## Calculated volume per atom and density of crystals of space group Pm-3m

Calculations with PET-OMAD-S in UPET give the volume per atom and density of the 7 crystals of space group Pm-3m collected in the table. The mean atomic mass follows from the formula of each crystal and is not among the calculated results.

| crystal | volume per atom (Å³) | density (g/cm³) | mean atomic mass (u) |
|---|---|---|---|
| Ba4SO3 | 24.306 | 5.37 | 79 |
| Na3BrO | 18.882 | 2.90 | 33 |
| CsK3Br4 | 38.825 | 3.05 | 71 |
| Na3IO | 20.444 | 3.44 | 42 |
| Na4IF3 | 19.958 | 2.87 | 34 |
| Na3ClO | 18.071 | 2.21 | 24 |
| Ca3SbAs | 31.900 | 3.30 | 63 |

On the whole, the volume per atom is larger where the mean atomic mass is higher, though the tendency is not without exceptions. An exception is Ba4SO3: its mean atomic mass is higher than that of CsK3Br4 (79 u against 71 u), yet its volume per atom is smaller (24.306 Å³ against 38.825 Å³). Along Na3ClO 18.071 Å³, Na3BrO 18.882 Å³, Na3IO 20.444 Å³, where one element moves down its group while the rest stay the same, the volume per atom increases step by step. Among the crystals listed, 4 contain sodium. Their volume per atom averages 19.339 Å³, compared with 31.677 Å³ for the others. Of all the crystals listed, CsK3Br4 has the largest volume per atom (38.825 Å³) and Na3ClO the smallest (18.071 Å³).